## The density, band gap and elastic constant C44 of crystals with the cubic perovskite structure

The following table holds results for 8 crystals with the cubic perovskite structure, namely their density, band gap and elastic constant C44. These were computed with optB88-vdW in VASP 6.6.1. Unlike the other columns, the mean atomic mass needs no calculation, since it is fixed by the formula alone.

\begin{tabular}{lrrrr}
\hline
crystal & density (g/cm³) & band gap (eV) & mean atomic mass (u) & C44 (GPa) \\
\hline
HfPbO3 & 10.189 & 2.46 & 87 & 74.0 \\
SnPbO3 & 8.985 & 1.19 & 75 & 79.4 \\
PbTiO3 & 8.174 & 1.64 & 61 & 101.0 \\
PbZrO3 & 7.933 & 2.36 & 69 & 65.6 \\
BaZrO3 & 6.095 & 3.19 & 55 & 88.3 \\
YAlO3 & 5.378 & 2.93 & 33 & 154.9 \\
SrTiO3 & 5.038 & 1.83 & 37 & 113.7 \\
CaTiO3 & 3.895 & 1.89 & 27 & 98.1 \\
\hline
\end{tabular}

In this table, a higher mean atomic mass mostly goes along with a lower elastic constant C44. This does not hold for SrTiO3 and CaTiO3. Although SrTiO3 has the higher mean atomic mass of the two (37 u against 27 u), its elastic constant C44 is higher, at 113.7 GPa against 98.1 GPa. Of the crystals in the table, YAlO3 has the highest elastic constant C44, at 154.9 GPa, and PbZrO3 has the lowest, at 65.6 GPa. The 4 crystals that contain lead have a mean elastic constant C44 of 80.0 GPa, against 113.8 GPa for the rest.